The table lists Debye temperature and estimated Vickers hardness for 9 crystals that contain indium, calculated with PBE in VASP. Only the mean atomic mass is not a calculated quantity, as it is set by the formula.

| crystal | structure | elastic Debye temperature (K) | estimated Vickers hardness (GPa) | mean atomic mass (u) |
|---|---|---|---|---|
| Ga2InP3 | P6_3mc | 364.70 | 6 | 58 |
| AlInAsP | Pmm2 | 329.31 | 5 | 62 |
| Ga2InAs3 | P6_3mc | 280.21 | 5 | 80 |
| GaIn3SbP3 | R3m | 270.56 | 4 | 79 |
| Al2In2Sb2AsP | Pm | 261.11 | 4 | 79 |
| In2SbP | P-4m2 | 227.34 | 4 | 96 |
| In4Sb2AsP | Pm | 209.22 | 3 | 101 |
| In2SbAs | P-4m2 | 207.65 | 3 | 107 |
| GaIn2Sb3 | Imm2 | 205.20 | 3 | 111 |

Ga2InP3 shows the highest Debye temperature here (364.70 K), while GaIn2Sb3 shows the lowest (205.20 K). A higher Debye temperature mostly goes with a higher estimated Vickers hardness. For the 6 entries that contain antimony, the mean Debye temperature comes to 230.18 K, compared with 324.74 K for the rest.